The following table lists 9 crystals that contain cadmium together with their volume per atom, elastic constant C12 and formation energy, values that were obtained from PBE calculations carried out in SIESTA 5.4.2.

\begin{tabular}{lrrr}
\hline
crystal & volume per atom (Å³) & C12 (GPa) & formation energy (eV/atom) \\
\hline
CdCu2Sn (P-6m2) & 19.4 & 72 & 0.1595 \\
Zn2CdAg (Heusler) & 16.6 & 106 & 0.0095 \\
NaGa2Cd (Heusler) & 21.3 & 39 & -0.0471 \\
Ca4Li2CdHg (R-3m) & 27.4 & 21 & -0.2663 \\
CdSnS2 (R-3m) & 23.2 & 46 & -0.5100 \\
Cd6SeS5 (P3m1) & 26.8 & 46 & -0.6691 \\
Cd2Hg2SO3 (P4/mmm) & 15.8 & 86 & -0.7419 \\
CdCoO2 (P-4m2) & 13.9 & 107 & -0.8879 \\
Mg3Zn2CdSe6 (P3m1) & 26.8 & 37 & -0.9501 \\
\hline
\end{tabular}

In this table, the elastic constant C12 and the formation energy do not appear to be related in any clear way. Of all the crystals listed, CdCu2Sn shows the highest formation energy (0.1595 eV/atom), while the lowest formation energy belongs to Mg3Zn2CdSe6 (-0.9501 eV/atom). Zn2CdAg and CdCoO2 share almost the same elastic constant C12 (106 GPa as against 107 GPa), and yet the formation energy of Zn2CdAg, 0.0095 eV/atom, stands clearly apart from the -0.8879 eV/atom of CdCoO2.